Calculated change in volume per atom and distance to the site's neighbours across point defects in crystals that contain arsenic

For 13 point defects in crystals that contain arsenic, the change in volume per atom and distance to the site's neighbours listed here were calculated with PBEsol, using GPAW.

| crystal | crystal structure | defect | change in volume (%) | mean distance to neighbours (Å) |
|---|---|---|---|---|
| Al3As2P | P3m1 | Te-doped, +1.2% biaxial strain in the (0001) plane, cell of 24 atoms | 0.99 | 2.7126 |
| NbAs | I4_1md | 25% Zr | 3.73 | 2.6612 |
| Cs2SiAs2 | Ibam | 25% Sn | 6.12 | 2.6340 |
| Ga6SbAs5 | P3m1 | In-doped, cell of 36 atoms | 1.12 | 2.6110 |
| Ga2SbAs | P-4m2 | 12.5% Sn | -0.04 | 2.5786 |
| AlGa2As3 | P3m1 | Cd-doped, cell of 36 atoms | 0.90 | 2.5735 |
| Sr2AgPtAs2 | P-6m2 | Mg-doped, cell of 24 atoms | 0.58 | 2.5073 |
| In3SbAs2 | Cm | Si-doped, cell of 24 atoms | -1.35 | 2.4909 |
| Al3SbAs2 | Imm2 | Ge-doped, cell of 30 atoms | -1.43 | 2.4790 |
| Al5GaSb2As4 | Cm | Zn-doped, cell of 24 atoms | -0.63 | 2.4633 |
| Al4AsP3 | Pm | 6.25% Ge | -0.04 | 2.4204 |
| In4As3P | R3m | C-doped, cell of 32 atoms | -3.59 | 2.2201 |
| GaAs | zinc blende | C-doped, cell of 32 atoms | -3.76 | 2.0425 |

- Where the change in volume per atom is larger, the distance to the site's neighbours is usually larger too.
- For Al4AsP3 with 6.25% Ge, the change in volume per atom of -0.04 % exceeds the -1.35 % of Si-doped In3SbAs2, yet its distance to the site's neighbours is smaller, 2.4204 Å against 2.4909 Å, contrary to the trend.
- Another counterexample involves Cs2SiAs2 with 25% Sn and Te-doped Al3As2P. The change in volume per atom of Cs2SiAs2 with 25% Sn is larger, at 6.12 % against 0.99 % for Te-doped Al3As2P, whereas its distance to the site's neighbours, 2.6340 Å, is smaller than that of Te-doped Al3As2P, 2.7126 Å.
- Across the table, the change in volume per atom is largest for Cs2SiAs2 with 25% Sn (6.12 %) and smallest for C-doped GaAs (-3.76 %).